Crystals that contain gallium: volume per atom, density and band gap

The table below gives the volume per atom, density and band gap of 10 crystals that contain gallium, as calculated with PBE+D3(BJ) in the unnamed code. It is common for PBE+D3(BJ) to give band gaps smaller than measured ones.

```
crystal,volume per atom (Å³),density (g/cm³),band gap (eV)
Ga4GeTe8 (C2/m),33.40,5.2,0.00
AlGa2In9Te3Se9 (P31m),29.82,5.3,0.46
Ga3TlGe4Te4 (Cm),28.58,5.9,0.00
Ga4Te3S (P3m1),27.81,5.2,0.47
NbGaTe4 (P2/m),26.96,6.9,0.00
GaInSe2 (P3m1),26.78,5.3,0.35
AlGaIn2Se3S (P3m1),25.91,4.8,0.84
GaAuS2 (P-6m2),23.14,5.9,0.00
LiGaS2 (P-4m2),18.68,3.1,1.44
Ga2PN (P3m1),14.68,5.2,0.00
```

The mean band gap is 0.69 eV for the 4 crystals that contain sulfur, as against 0.14 eV for the rest of the table. As a rule, the band gap and the density move in opposite directions in this table, although individual crystals may depart from this. Compare AlGa2In9Te3Se9 and Ga4GeTe8: the band gap is larger for AlGa2In9Te3Se9 (0.46 eV against 0.00 eV), whereas the density of AlGa2In9Te3Se9 is higher (5.3 g/cm³ against 5.2 g/cm³). This does not follow the tendency.